Calculated values of density of states near the Fermi level, volume per atom, formation energy and density are given below for 11 crystals of space group R-3m that contain silver. All calculations were performed with LDA in VASP.

| crystal | DOS within 0.2 eV of the Fermi level (states/eV per atom) | volume per atom (Å³) | formation energy (eV/atom) | density (g/cm³) |
|---|---|---|---|---|
| NiAg | 0.974 | 13.10 | 0.267 | 10.557 |
| Mg2Cu3Ag | 0.399 | 14.55 | -0.118 | 6.604 |
| ZnAg | 0.274 | 14.84 | -0.043 | 9.695 |
| MgAg | 0.316 | 17.38 | -0.128 | 6.315 |
| SrAg4P2 | 0.131 | 18.43 | -0.314 | 7.478 |
| La2AlGaAg4 | 0.407 | 20.62 | -0.276 | 8.115 |
| La2ZnGaAg4 | 0.528 | 20.62 | -0.210 | 8.500 |
| La2ZnAlAg4 | 0.546 | 20.72 | -0.212 | 8.029 |
| La2GaCdAg4 | 0.542 | 21.09 | -0.260 | 8.775 |
| La2GaAg4Sn | 0.276 | 21.12 | -0.358 | 8.824 |
| La2GaAg4Pb | 0.301 | 21.52 | -0.309 | 9.513 |

The density is highest for NiAg and lowest for MgAg, with values of 10.557 g/cm³ and 6.315 g/cm³ respectively. Within this set, the volume per atom and the density vary without a clear connection. Densities are calculated by dividing the mean atomic mass, in u, by the volume per atom, in Å³, and multiplying by 1.6605 for g/cm³.